**Films with (110) faces that contain arsenic: surface energy, electron affinity, band gap and ionisation energy**

Calculations with r2SCAN in GPAW provided the surface energy, electron affinity, band gap and ionisation energy of 9 films with (110) faces that contain arsenic, which are summarized in the table below.

```
crystal        crystal structure    film  surface energy (J/m²)  electron affinity (eV)  band gap (eV)  ionisation energy (eV)
YAsO4(110)              I4_1/amd  10.0 Å                    1.0                    3.60            4.3                    7.92
AlGa2As3(110)             Cmc2_1  11.8 Å                    0.7                    3.75            1.6                    5.39
ScAsO4(110)             I4_1/amd   9.5 Å                    1.0                    4.11            4.1                    8.23
MgSiAs2(110)               I-42d   4.2 Å                    0.6                    4.21            1.4                    5.64
MgSnAs2(110)               I-42d   8.6 Å                    0.7                    4.27            1.1                    5.40
AlAs(110)            zinc blende  18.1 Å                    0.9                    4.29            1.3                    5.61
CdSnAs2(110)               I-42d   8.6 Å                    0.6                    4.30            0.9                    5.18
BSi2As(110)                I-42d   3.6 Å                    1.3                    4.54            0.4                    4.93
BAs(110)             zinc blende  15.2 Å                    1.6                    4.75            0.5                    5.28
```

Among these crystals, ScAsO4(110) has the highest ionisation energy (8.23 eV), while BSi2As(110) has the lowest (4.93 eV). There is a general tendency for the band gap to be larger in crystals whose ionisation energy is higher. Not every pair follows the rule. For AlAs(110) the ionisation energy is 5.61 eV and for AlGa2As3(110) it is 5.39 eV, yet the band gap of AlAs(110) (1.3 eV) is smaller than that of AlGa2As3(110) (1.6 eV).